Band gap and formation energy across crystals that contain aluminium

The table lists the band gap and formation energy of 19 crystals that contain aluminium, calculated with PBEsol in ABINIT 10.8.3. The mean atomic mass does not come from the calculations. It follows from the formula.

```
crystal       structure  band gap (eV)  mean atomic mass (u)  formation energy (eV/atom)
Nb6AlBi            Pm-3            0.0                    99                     −0.0934
AlSb2P3            P3m1            0.0                    61                      0.0642
AlGaAg2O4            Pc            0.5                    47                     −1.5226
Al2NiCu         Heusler            0.0                    44                     −0.4609
AlCo             P4/nmm            0.0                    43                     −0.2426
Al2Ga2Sb3As          Pm            0.0                    79                     −0.1453
Sc3AlO6              R3            4.4                    26                     −3.4589
YAlO3              R-3c            5.1                    33                     −3.4142
LaScAl2O6          Imm2            3.7                    33                     −3.3215
AlGaInSb3          P3m1            0.0                    96                     −0.0882
AlGaAg2Se2S2        P-4            1.0                    67                     −0.5623
Sc2AlIn3N6           Pm            1.7                    45                     −0.7688
Al2GaInO6         P-6m2            2.0                    33                     −2.0738
NaLi3Al4O8           C2            4.3                    17                     −2.7012
TiTaAl6          P4/mmm            0.0                    49                     −0.3691
TiAl2Cu           P-6m2            0.0                    41                     −0.2491
ScAl2InO6          Imm2            2.4                    31                     −2.7898
Al4TeSeS2            Pm            1.5                    47                     −0.5845
AlGaHgS4            I-4            1.8                    61                     −0.7166
```

The 7 crystals that contain oxygen have a mean band gap of 3.2 eV, the others one of 0.5 eV. A higher formation energy tends to go with a smaller band gap. Al4TeSeS2 breaks the pattern relative to AlGaAg2O4. Its formation energy is higher (−0.5845 eV/atom against −1.5226 eV/atom), and still its band gap is larger (1.5 eV against 0.5 eV).